## Elastic constant C33 and density of states near the Fermi level of crystals that contain zinc

The following table gives the elastic constant C33 and density of states near the Fermi level of 14 crystals that contain zinc, as calculated with PBE in the unnamed code.

| crystal | structure | C33 (GPa) | DOS within 0.2 eV of the Fermi level (states/eV per atom) |
|---|---|---|---|
| ZnSnPF | P4/mmm | 181.0 | 0.378 |
| ZnNiSe2 | R-3m | 119.2 | 0.633 |
| Mg6Zn2PN | P4/mmm | 109.2 | 0.379 |
| ZnAgPt2 | P4/mmm | 188.2 | 0.341 |
| TiVZn6 | P4/mmm | 146.8 | 0.673 |
| LiZnCu2 | P4/mmm | 106.0 | 0.293 |
| Li2MgZnAg4 | R-3m | 109.8 | 0.304 |
| LiZnPt2 | P4/mmm | 206.7 | 0.246 |
| Zn2PbSe2S | P-3m1 | 113.0 | 0.061 |
| Y2ZnPt | P4/mmm | 108.5 | 0.598 |
| ZnCuO2 | P-4m2 | 162.6 | 0.614 |
| MgZnTe2 | P4/mmm | 80.3 | 0.361 |
| ZnCuO2 | P3m1 | 194.9 | 0.701 |
| LaZnPt2 | P4/mmm | 203.9 | 0.404 |

The elastic constant C33 ranged from 80.3 GPa for MgZnTe2 to 206.7 GPa for LiZnPt2. Ordering the crystals by density of states near the Fermi level did not bring their elastic constant C33 into any evident pattern. Averaged over the 3 crystals that contain magnesium, the elastic constant C33 was 99.8 GPa, compared with 157.3 GPa for the remaining crystals.

The calculations gave no indication of whether every crystal considered could be synthesized. Some were known only as hypothetical structures.